The table lists the work function, net spin moment per atom and layer spacing of 6 sheets that contain iron, calculated with rVV10 in the unnamed plane-wave code.

| crystal | form | work function (eV) | net moment per atom (μB) | layer spacing (Å) |
|---|---|---|---|---|
| FeClO | 2 layers | 6.6 | 1.339 | 7.81 |
| FeI2 | 3 layers | 5.2 | 1.333 | 6.71 |
| MnFeP2Te6 | 2 layers | 4.7 | 0.269 | 6.33 |
| CdFeBr4 | 2 layers | 5.6 | 0.667 | 6.21 |
| FeBr2 | 2 layers | 5.4 | 1.333 | 6.20 |
| MnFeCl4 | 2 layers | 5.8 | 1.500 | 5.81 |

The net spin moment per atom mostly follows the work function. A crystal whose work function is larger usually also has a larger net spin moment per atom. The tendency does not hold for CdFeBr4 and FeI2. With a work function of 5.6 eV against 5.2 eV, CdFeBr4 still has a net spin moment per atom of 0.667 μB, which is smaller than the 1.333 μB of FeI2.